# Calculated density of states near the Fermi level and substitution energy of point defects in crystals that contain silicon

The table below lists the density of states near the Fermi level and substitution energy of 9 point defects in crystals that contain silicon, all calculated with r2SCAN in VASP 6.6.1.

| crystal | crystal structure | defect | DOS within 0.4 eV of the Fermi level (states/eV per atom) | substitution energy (eV) |
|---|---|---|---|---|
| TiNiSi4 | P4/mmm | Co-doped, cell of 24 atoms | 0.321 | 0.0 |
| Nb3Si | Pm-3n | Sb-doped, cell of 32 atoms | 0.989 | 0.3 |
| NbSi2C3 | P3m1 | N-doped, cell of 24 atoms | 0.328 | -1.6 |
| ThSiS | I4/mmm | Cl-doped, cell of 30 atoms | 0.233 | 0.6 |
| SrAuSi3 | I4mm | Ge-doped, cell of 25 atoms | 0.249 | 0.0 |
| TiTaSi4 | Amm2 | Ge-doped, cell of 30 atoms | 0.392 | 0.5 |
| NiSi2 | fluorite | Ge-doped, cell of 24 atoms | 0.265 | 0.5 |
| Si7Ge3Sn2 | P3m1 | Bi-doped, cell of 36 atoms | 0.178 | 1.2 |
| WSiGe | I4mm | Sn-doped, cell of 27 atoms | 0.156 | 1.2 |

Broadly speaking, where the density of states near the Fermi level is higher, the substitution energy is lower. Not every pair follows this. The substitution energy of Ge-doped TiTaSi4 (0.5 eV) is higher than that of Ge-doped SrAuSi3 (0.0 eV), even though Ge-doped TiTaSi4 has a higher density of states near the Fermi level, 0.392 states/eV per atom against 0.249 states/eV per atom. We see this again for Sb-doped Nb3Si and N-doped NbSi2C3. Here Sb-doped Nb3Si has the higher density of states near the Fermi level, 0.989 states/eV per atom compared with 0.328 states/eV per atom for N-doped NbSi2C3. Even so, its substitution energy is higher, at 0.3 eV as opposed to -1.6 eV.